### Surface energy and band gap computed for films with (11-20) faces

The table listed the surface energy and band gap of 10 films with (11-20) faces, calculated with WC in SIESTA 5.4.2.

| crystal | crystal structure | film | surface energy (J/m²) | band gap (eV) |
|---|---|---|---|---|
| NiRu(11-20) | R-3m | 6.6 Å | 3.1 | 0.000 |
| MnBi(11-20) | NiAs type | 4.2 Å | 0.8 | 0.000 |
| GaInBi2(11-20) | R-3m | 4.3 Å | 0.4 | 0.000 |
| Sn2SbCl(11-20) | R-3m | 6.7 Å | 0.5 | 0.000 |
| LuScBiSb(11-20) | R3m | 6.4 Å | 1.2 | 0.000 |
| Si3C(11-20) | R3m | 8.2 Å | 1.1 | 0.000 |
| SnPbSeS(11-20) | R3m | 6.3 Å | 0.6 | 0.318 |
| AgInTe2(11-20) | R3m | 4.7 Å | 0.2 | 1.574 |
| ZnCdTeSe(11-20) | R3m | 8.8 Å | 0.4 | 1.654 |
| CdZnS2(11-20) | P3m1 | 7.9 Å | 0.4 | 2.380 |

The highest surface energy was calculated for NiRu(11-20), at 3.1 J/m², and the lowest surface energy for AgInTe2(11-20), at 0.2 J/m². The table showed a tendency for crystals of larger band gap to have a lower surface energy. Compared with GaInBi2(11-20), SnPbSeS(11-20) had a larger band gap, 0.318 eV against 0.000 eV, but a higher surface energy, 0.6 J/m² against 0.4 J/m², contrary to the tendency.